For 10 crystals that contain tantalum, the band gaps listed here were obtained from calculations with PBEsol, carried out in SIESTA. All structures used here were first relaxed with PBE+D3(BJ). The mean atomic mass is not a result of the calculations. It follows directly from the chemical formula.

<table>
<tr><th>crystal</th><th>structure</th><th>band gap (eV)</th><th>mean atomic mass (u)</th></tr>
<tr><td>ScTaCl8</td><td>P2</td><td>1.91</td><td>51</td></tr>
<tr><td>YTaCl8</td><td>P2</td><td>1.85</td><td>55</td></tr>
<tr><td>TaInCl8</td><td>P2</td><td>2.47</td><td>58</td></tr>
<tr><td>LaTaCl8</td><td>P2</td><td>1.97</td><td>60</td></tr>
<tr><td>TaMo3S8</td><td>P-6m2</td><td>0.00</td><td>60</td></tr>
<tr><td>LuTaCl8</td><td>P2</td><td>1.75</td><td>64</td></tr>
<tr><td>Ta2PdSe2S4</td><td>Cm</td><td>0.00</td><td>84</td></tr>
<tr><td>TaAsCl</td><td>R3m</td><td>0.00</td><td>97</td></tr>
<tr><td>TaTeSe</td><td>R3m</td><td>0.00</td><td>129</td></tr>
<tr><td>HfTaTe4</td><td>P2/m</td><td>0.00</td><td>145</td></tr>
</table>

Down one group of the periodic table, with all other elements unchanged, the band gap does not change in a single direction: ScTaCl8 1.91 eV, YTaCl8 1.85 eV, LaTaCl8 1.97 eV. Crystals with a higher mean atomic mass tend, on the whole, to have a smaller band gap. Compare TaInCl8 and ScTaCl8: the mean atomic mass is higher for TaInCl8 (58 u against 51 u), whereas the band gap of TaInCl8 is larger (2.47 eV against 1.91 eV). This does not follow the tendency. LaTaCl8 and YTaCl8 also run counter to the general trend: with 60 u against 55 u, LaTaCl8 has the higher mean atomic mass, while its band gap (1.97 eV) is larger than that of YTaCl8 (1.85 eV). Of the crystals listed, 6 contain chlorine. Their mean band gap is 1.66 eV, compared with 0.00 eV for the others.

With PBEsol, calculated band gaps generally fall below those found by measurement.